Maximum gap near the Fermi level and change in volume per atom for a set of point defects in crystals that contain sulfur

The table below gives the maximum gap near the Fermi level and change in volume per atom of 8 point defects in crystals that contain sulfur. All values were calculated with PW91 in SIESTA 5.4.2.

```
crystal     crystal structure                                             defect  max. gap near the Fermi level (eV)  change in volume (%)
MgZn2Cd3S6               P3m1                         Ag-doped, cell of 36 atoms                                 1.3                 -0.53
Cd2SeS                   P3m1                                           16.7% Ag                                 0.2                 -1.43
CdZnS2                   P3m1                         Al-doped, cell of 36 atoms                                 1.4                  1.40
Zn2HgS3                P6_3mc                         Al-doped, cell of 36 atoms                                 0.6                 -0.52
Zn8SeS7                    Pm                                           12.5% Al                                 1.7                  2.12
Zn2SeS                 Pmn2_1                                             25% As                                 1.1                  1.82
CdPb3S4                  Pmmm                                           16.7% Sb                                 0.2                 -1.28
ZnS                      Imm2  6.25% P, +0.75% biaxial strain in the (110) plane                                 2.0                  0.14
```

No crystal in the table exceeds the change in volume per atom of Zn8SeS7 with 12.5% Al, which is 2.12 %, and none falls below that of Cd2SeS with 16.7% Ag, which is -1.43 %. In most cases, the crystals with a larger change in volume per atom are also those with a larger maximum gap near the Fermi level. One exception is Zn2SeS with 25% As. Its change in volume per atom is larger than that of ZnS with 6.25% P (1.82 % against 0.14 %), and still its maximum gap near the Fermi level, at 1.1 eV, is smaller than that of ZnS with 6.25% P, at 2.0 eV. Averaged over the 4 crystals that contain cadmium, the change in volume per atom is -0.46 %. The remaining crystals give a mean of 0.89 %.